Calculations with SevenNet-l3i5 in SevenNet supply the distance to the site's neighbours and change in volume per atom of 15 point defects in crystals that contain oxygen, and the table collects the results.

| crystal | crystal structure | defect | mean distance to neighbours (Å) | change in volume (%) |
|---|---|---|---|---|
| BaMg2P2O8 | R-3 | 12.5% As | 1.723 | 1.05 |
| Si2SnO6 | C2 | V-doped, cell of 36 atoms | 1.819 | 0.36 |
| LaCuO2 | R-3m | Mg-doped, cell of 32 atoms | 1.864 | 0.24 |
| Ba6Ni5O15 | R32 | Co-doped, cell of 26 atoms | 1.922 | 0.23 |
| TiO2 | Fd-3m | 25% F | 1.973 | 5.79 |
| TiSiO4 | F-43m | Sb-doped, cell of 24 atoms | 1.981 | -3.89 |
| SiSn3O8 | Cmmm | N-doped, cell of 24 atoms | 2.005 | 0.99 |
| MgZn4CdO6 | Pmm2 | Cu-doped, cell of 24 atoms | 2.018 | -0.26 |
| GaNO4 | I-4 | Sn-doped, cell of 24 atoms | 2.036 | 9.74 |
| GeSn3O8 | P2/m | Bi-doped, cell of 24 atoms | 2.199 | 3.13 |
| ZrMnO3 | R3c | Fe-doped, cell of 40 atoms | 2.217 | -0.32 |
| ZrTiO4 | I-4m2 | Bi-doped, cell of 30 atoms | 2.240 | 4.31 |
| LiMg6MnO8 | P4/mmm | Cl-doped, cell of 32 atoms | 2.326 | 4.38 |
| CaH2CClO3 | C2/m | Sc-doped, cell of 32 atoms | 2.371 | -2.32 |
| Ca4Al6O13 | I-43m | N-doped, cell of 46 atoms | 2.413 | 1.07 |

Of all the crystals in the table, Sn-doped GaNO4 has the largest change in volume per atom, at 9.74 %, whereas Sb-doped TiSiO4 has the smallest change in volume per atom, at -3.89 %. In this table, the change in volume per atom and the distance to the site's neighbours show no clear relation to each other. A mean change in volume per atom of -0.85 % is found for the 3 crystals that contain silicon, against 2.25 % for all the rest. BaMg2P2O8 with 12.5% As and N-doped Ca4Al6O13 have nearly the same change in volume per atom, 1.05 % and 1.07 %, yet their distance to the site's neighbours differs clearly, at 1.723 Å and 2.413 Å respectively.